Calculated maximum atomic spin moment, formation energy, band gap on the k-point mesh and volume per atom of crystals of space group Cmcm

For 14 crystals of space group Cmcm, the maximum atomic spin moment, formation energy, band gap on the k-point mesh and volume per atom were calculated with PBE+U using VASP and are given below. A gap below 0.1 eV counts as zero.

```
crystal,max. spin moment of an atom (μB),formation energy (eV/atom),gap on the k-point mesh (eV),volume per atom (Å³)
EuAl10Fe2,6.7,-0.29,0.00,15.98
Gd2Ru4Ge5,6.9,-0.40,0.00,19.36
EuFe6Sn6,6.8,-0.06,0.00,17.85
Eu5Zn2Ga7,6.8,-0.46,0.00,24.07
GdAg3P3,6.9,-0.18,0.00,21.23
CoAuSnF7,2.8,-2.12,0.88,14.01
KGd2CuSe4,6.9,-1.74,0.91,26.81
La3MnNiO8,2.0,-2.79,0.92,15.13
K3MnPdO4,3.8,-1.61,1.40,18.36
CoGe2PbO7,3.1,-1.62,1.52,14.68
CsK2CrO3,2.8,-1.71,1.54,20.51
K3VNiO4,0.0,-1.65,1.98,17.75
CrInF5,3.8,-2.78,2.08,15.81
Zr2NiO5,1.8,-3.18,4.09,13.65
```

With -0.06 eV/atom, the formation energy of EuFe6Sn6 is the highest in the table. That of Zr2NiO5, -3.18 eV/atom, is the lowest. In most cases, the formation energy is lower where the band gap on the k-point mesh is larger. One departure is seen for CoGe2PbO7, whose band gap on the k-point mesh of 1.52 eV is larger than the 0.88 eV of CoAuSnF7, while its formation energy of -1.62 eV/atom is higher than the -2.12 eV/atom of CoAuSnF7. A similar exception is presented by K3VNiO4 in comparison with La3MnNiO8. Although a larger band gap on the k-point mesh is computed for K3VNiO4 (1.98 eV, against 0.92 eV for La3MnNiO8), a formation energy of -1.65 eV/atom is obtained, which is higher than the value of -2.79 eV/atom for La3MnNiO8. Averaged over the 3 crystals that contain europium, the formation energy is -0.27 eV/atom, compared with -1.80 eV/atom for the rest of the table.